# The work function and density of states near the Fermi level of films with (110) faces that contain carbon

Calculations with r2SCAN in GPAW gave the work function and density of states near the Fermi level of 7 films with (110) faces that contain carbon. The table below shows the results. Structure relaxation was done earlier, with PBEsol.

| crystal | crystal structure | film | work function (eV) | DOS within 0.2 eV of the Fermi level (states/eV per atom) |
|---|---|---|---|---|
| Si2C(110) | Imma | 11.3 Å | 4.8 | 0.20 |
| Nb3WC4(110) | – | 13 Å, W at the surface | 4.7 | 0.36 |
| Co2C(110) | Pnnm | 12.2 Å | 4.4 | 1.07 |
| TaC(110) | zinc blende | 10.2 Å | 4.0 | 0.35 |
| Ta3Nb2C5(110) | – | 8 Å, Nb at the surface | 4.0 | 0.29 |
| NbC(110) | zinc blende | 5.1 Å | 3.8 | 0.58 |
| HfTiCN(110) | P4/mmm | 8.9 Å | 3.1 | 0.24 |

The work function ranges from 3.1 eV for HfTiCN(110) to 4.8 eV for Si2C(110). In this table, the density of states near the Fermi level and the work function show no clear relation.